Calculated values of density and maximum zone-centre phonon frequency without LO shift are given below for 13 crystals of three elements. All calculations were performed with PET-MAD-S 1.6 in UPET 0.3.1.

| crystal | structure | density (g/cm³) | max. phonon at Γ, no LO shift (cm⁻¹) |
|---|---|---|---|
| Sc5AlN6 | P2/m | 4.30 | 705 |
| HfP2S6 | Fdd2 | 2.90 | 594 |
| RbNa2S3 | Amm2 | 2.35 | 495 |
| GePb4C3 | Amm2 | 8.81 | 462 |
| InBiS2 | P-6m2 | 5.59 | 287 |
| Sr2AuP | Cmcm | 5.40 | 268 |
| TiNbGa6 | C2/m | 7.48 | 264 |
| ThGeS | I4/mmm | 8.31 | 261 |
| CaHgCl3 | R3c | 4.04 | 241 |
| NbPtMo2 | P4/mmm | 12.42 | 236 |
| NbW2Mo | Pm | 14.11 | 222 |
| GeSnPb2 | Pmm2 | 7.15 | 200 |
| InAuPd | half-Heusler | 11.15 | 155 |

In general, the density is lower where the maximum zone-centre phonon frequency without LO shift is higher. Not all crystals follow this pattern. For GePb4C3, the maximum zone-centre phonon frequency without LO shift is 462 cm⁻¹ and thus higher than the 241 cm⁻¹ of CaHgCl3, while the density of GePb4C3 (8.81 g/cm³) is higher than that of CaHgCl3 (4.04 g/cm³).